### Calculated Fermi velocity and net spin moment per atom of crystals that contain cobalt

The table lists the Fermi velocity and net spin moment per atom of 12 crystals that contain cobalt, calculated with AM05 in Quantum ESPRESSO. The crystal structures were relaxed beforehand with PBEsol. Unlike the other columns, the mean atomic mass follows directly from the formula.

```
crystal            mean Fermi velocity (×10⁵ m/s)  net moment per atom (μB)  mean atomic mass (u)
FeCoB2 (Amm2)                               1.975                      0.18                    34
VCo2Si (Heusler)                            1.881                      0.58                    49
CrCo2Si (Heusler)                           1.715                      1.00                    49
MnGaCo2 (Heusler)                           1.858                      1.03                    61
GaFeCo2 (Heusler)                           5.390                      1.25                    61
CoCu (WC type)                              3.078                      0.80                    61
CoCu3 (Cmmm)                                3.390                      0.35                    62
CoCu2Sn (Heusler)                           3.658                      0.24                    76
CoNiRu2 (P2/m)                              2.307                      0.61                    80
CrCoTe2 (P-3m1)                             2.804                      1.14                    92
CoNiPt2 (R3m)                               3.617                      0.78                   127
CoCuPt2 (R3m)                               4.154                      0.56                   128
```

The Fermi velocity and the net spin moment per atom show no consistent connection here.